Films with (110) faces: maximum atomic spin moment and density of states near the Fermi level

This table records the maximum atomic spin moment and density of states near the Fermi level calculated for 11 films with (110) faces. FLEUR MaX-R8.1 was used with PBEsol throughout. All crystals were taken in structures that had already been relaxed with PBE.

```
crystal         crystal structure                     film  max. spin moment of an atom (μB)  DOS within 0.2 eV of the Fermi level (states/eV per atom)
MnGa(110)                  P4/mmm                   15.3 Å                              3.24                                                        0.6
MnCo3(110)                   Pmmm                    8.1 Å                              3.53                                                        1.4
FeNi(110)                  P4/mmm                    8.9 Å                              2.96                                                        0.9
Co2Ni5(110)                     –   9 Å, Co at the surface                              1.95                                                        1.5
Zr2Fe3Rh5(110)                  –  11 Å, Zr at the surface                              3.15                                                        1.0
TiNb(110)                       –   9 Å, Ti at the surface                              0.54                                                        1.8
Ti2TaN3(110)                    –   9 Å, Ta at the surface                              0.00                                                        0.5
AlFe3(110)                      –   8 Å, Fe at the surface                              2.52                                                        1.0
Fe3Ni2(110)                I4/mmm                    7.1 Å                              2.97                                                        1.1
Ni(110)                         –   9 Å, Ni at the surface                              0.79                                                        1.9
Fe(110)                       bcc                    4.0 Å                              2.62                                                        1.2
```

No crystal in the table had a density of states near the Fermi level above that of Ni(110), which was 1.9 states/eV per atom, or below that of Ti2TaN3(110), which was 0.5 states/eV per atom. Within this table, no clear connection was found between the maximum atomic spin moment of a crystal and its density of states near the Fermi level.